# Calculated substitution energy and distance to the site's neighbours for lithium-doped crystals

For this report, 9 lithium-doped crystals were studied. Their substitution energy and distance to the site's neighbours, as calculated with SevenNet-0 in SevenNet, are shown in the table.

```
crystal    crystal structure                      defect  substitution energy (eV)  mean distance to neighbours (Å)
IrO2                P4_2/mnm  Li-doped, cell of 24 atoms                      -1.6                             2.05
Ag2PdO2                 Immm  Li-doped, cell of 35 atoms                      -2.1                             2.08
Mg2AlIN2               I-4m2  Li-doped, cell of 30 atoms                       1.4                             2.10
Zn2CdS3                   R3  Li-doped, cell of 24 atoms                      -0.2                             2.38
Cs2NaInF6              Fm-3m  Li-doped, cell of 40 atoms                       0.2                             2.44
TiGaCu6               P4/mmm  Li-doped, cell of 32 atoms                       0.3                             2.62
AlCu                 WC type  Li-doped, cell of 36 atoms                      -0.2                             2.72
Cu5AgSn2                Amm2  Li-doped, cell of 32 atoms                      -0.7                             2.80
Al3Ga2                  C2/m  Li-doped, cell of 30 atoms                      -0.5                             2.90
```

The highest substitution energy is found for Li-doped Mg2AlIN2 and the lowest for Li-doped Ag2PdO2, with values of 1.4 eV and -2.1 eV. Comparing the substitution energy with the distance to the site's neighbours does not show a clear pattern in this table. A mean substitution energy of 0.2 eV is found for the 3 crystals that contain aluminium, while the other crystals have a mean of -0.7 eV. Here the defects carry no charge, and the energies assume that atoms are exchanged with the pure elements.